Survey of crystals of space group I-42d with respect to lattice parameter c and mean nearest-neighbour distance

The following table contains 8 crystals of space group I-42d. For each, the lattice parameter c and mean nearest-neighbour distance were computed with PBE+D3 in GPAW 26.7.0.

```
crystal   c (Å)  mean nearest-neighbour distance (Å)
AlCuTe2  11.985                                2.588
InCuTe2  12.465                                2.632
SiS2      8.812                                2.152
InCuSe2  11.666                                2.466
SnS2     10.346                                2.424
ZnGeAs2  11.258                                2.453
ZnSnAs2  11.801                                2.507
ZnSiAs2  10.965                                2.395
```

In general, the mean nearest-neighbour distance is larger where the lattice parameter c is larger, with some exceptions. One departure from the trend concerns ZnSiAs2 and SnS2. With a lattice parameter c of 10.965 Å, ZnSiAs2 lies above SnS2 at 10.346 Å, but its mean nearest-neighbour distance, 2.395 Å, is smaller than that of SnS2, 2.424 Å. The sequence ZnSiAs2 2.395 Å, ZnGeAs2 2.453 Å, ZnSnAs2 2.507 Å replaces one element by the next heavier member of its group, and the mean nearest-neighbour distance increases at every step.